## Data brief: defect formation energy and maximum gap near the Fermi level of point defects in crystals that contain phosphorus

Below are defect formation energy and maximum gap near the Fermi level of 20 point defects in crystals that contain phosphorus. None of the values is measured. They were computed in Quantum ESPRESSO 7.5 with PBEsol.

| crystal | crystal structure | defect | defect formation energy (eV) | max. gap near the Fermi level (eV) |
|---|---|---|---|---|
| Ga4SbAs2P | Pmm2 | As-on-Sb antisite, cell of 32 atoms | -0.556 | 0.213 |
| GaP | wurtzite | P interstitial, cell of 37 atoms | 4.069 | 0.266 |
| Ga2AsP | R3m | Ga-on-As antisite, cell of 28 atoms | 2.139 | 0.471 |
| Al3GaAs2P2 | Pm | P-on-Al antisite (site 3 of 3), cell of 32 atoms | 2.852 | 0.477 |
| AsP | – | As-on-P antisite (site 3 of 3), sheet, cell of 36 atoms | -0.188 | 0.490 |
| Al5GaP6 | P3m1 | Al-on-P antisite (site 5 of 6), cell of 36 atoms | 3.346 | 0.570 |
| GaInP2 | R3m | P-on-In antisite, cell of 28 atoms | 1.686 | 0.600 |
| Al2AsP | R3m | As interstitial, cell of 29 atoms | 3.133 | 0.611 |
| Al5As2P3 | R3m | As vacancy (site 2 of 2), cell of 29 atoms | 3.604 | 0.621 |
| Cd2AsP3 | C2 | Cd vacancy, cell of 23 atoms | 2.364 | 0.654 |
| CaZn2P2 | C2/m | Ca vacancy, +1.5% biaxial strain in the (10-10) plane, cell of 29 atoms | 4.335 | 0.659 |
| GaAlP2 | R3m | P vacancy (next to 1 Al and 3 Ga), +4.5% biaxial strain in the (0001) plane, cell of 27 atoms | 3.572 | 0.746 |
| AlGaAsP | R3m | As-on-Al antisite, cell of 28 atoms | 2.528 | 0.825 |
| GaIn2P3 | Imm2 | P vacancy (next to 2 Ga and 2 In), cell of 29 atoms | 2.918 | 0.848 |
| Ga3InP4 | R3m | In vacancy, cell of 31 atoms | 3.245 | 0.861 |
| Li4Zn4As3P | P-43m | Li-on-Zn antisite, cell of 24 atoms | -0.153 | 0.933 |
| Al2GaIn2P5 | Cm | In interstitial, cell of 31 atoms | 3.499 | 0.999 |
| AlGaIn2P4 | I-4 | In-on-Al antisite, cell of 32 atoms | 0.869 | 1.320 |
| AlInP2 | Pmc2_1 | Al-on-In antisite, cell of 32 atoms | -0.695 | 1.448 |
| AlGa2P3 | I-4m2 | Ga-on-Al antisite, cell of 30 atoms | 0.334 | 1.486 |

No clear trend links the defect formation energy to the maximum gap near the Fermi level here. The Ga-on-Al antisite in AlGa2P3 has the largest maximum gap near the Fermi level in the table: 1.486 eV. The As-on-Sb antisite in Ga4SbAs2P has the smallest: 0.213 eV. Split the table by whether the crystals contain indium. The 6 that do average 1.013 eV in maximum gap near the Fermi level. The rest average 0.644 eV.